For 13 crystals that contain indium I calculated the volume per atom and density with MACE-MPA-0, using MACE. The results are in the table. I took the mean atomic mass directly from the formula, as it did not come out of the calculations.

```
crystal            volume per atom (Å³)  mean atomic mass (u)  density (g/cm³)
GaIn3O6 (R32)                     12.37                    51              6.8
Ga3InAs2N2 (Pm)                   18.36                    63              5.7
In3Sb2As (P3m1)                   33.96                   110              5.4
GaInAs2 (Pmc2_1)                  26.78                    84              5.2
In8CuAu (C222)                    24.79                   118              7.9
Sc2AlInN4 (Cmmm)                  11.17                    36              5.3
In2S3 (Ia-3)                      23.47                    65              4.6
AlInS3 (C2/m)                     21.49                    48              3.7
Li2DyIn (Heusler)                 20.06                    73              6.0
AlIn2BN4 (I-4)                    11.37                    40              5.9
InTlS2 (I4/mcm)                   27.27                    96              5.8
InCo2Ni (Cmmm)                    13.33                    73              9.1
LiIn2Rh (Heusler)                 17.44                    85              8.1
```

Of all the crystals in the table, In3Sb2As came out with the largest volume per atom, 33.96 Å³, while Sc2AlInN4 came out with the smallest volume per atom, 11.17 Å³. Crystals with a larger volume per atom mostly had a higher mean atomic mass as well. In2S3 and LiIn2Rh did not fit this. The volume per atom of In2S3 was larger (23.47 Å³ against 17.44 Å³), but its mean atomic mass was lower, 65 u against 85 u. For the 3 crystals that contain nitrogen, the volume per atom averaged 13.63 Å³, compared with 22.10 Å³ for the remaining ones.